### Table of ionisation energy and electron affinity for films that contain indium

In the table, 11 films that contain indium are given with their ionisation energy and electron affinity, which were obtained from PBE+D4 calculations in CP2K. The calculations were done on structures that had previously been relaxed with PBEsol.

```
crystal	crystal structure	film	ionisation energy (eV)	electron affinity (eV)
In2AsN(11-20)	P3m1	3.9 Å	5.10	3.7
In3AsP2(100)	I-4m2	6.3 Å	5.12	4.6
GaInN2(11-20)	P3m1	10.1 Å	5.34	4.6
GaIn2As2N(100)	Imm2	3.8 Å	5.30	3.7
Al2In3As4N(010)	R3m	8.1 Å	5.17	4.4
GaInAs2(100)	–	12 Å, As at the surface	4.98	4.0
Al2InAs2P(010)	Cm	8.1 Å	5.26	4.0
GaInSb2(11-20)	R3m	6.7 Å	4.51	4.5
InCuO2(11-20)	P6_3/mmc	6.6 Å	4.60	4.4
In5Sb2As3(100)	I-4m2	6.7 Å	4.57	4.5
InP(110)	zinc blende	6.2 Å	5.32	4.7
```

The ionisation energy of GaInN2(11-20), 5.34 eV, is the highest value in the table. At the other end, 4.51 eV is obtained for GaInSb2(11-20). No clear relation between ionisation energy and electron affinity is seen in this table.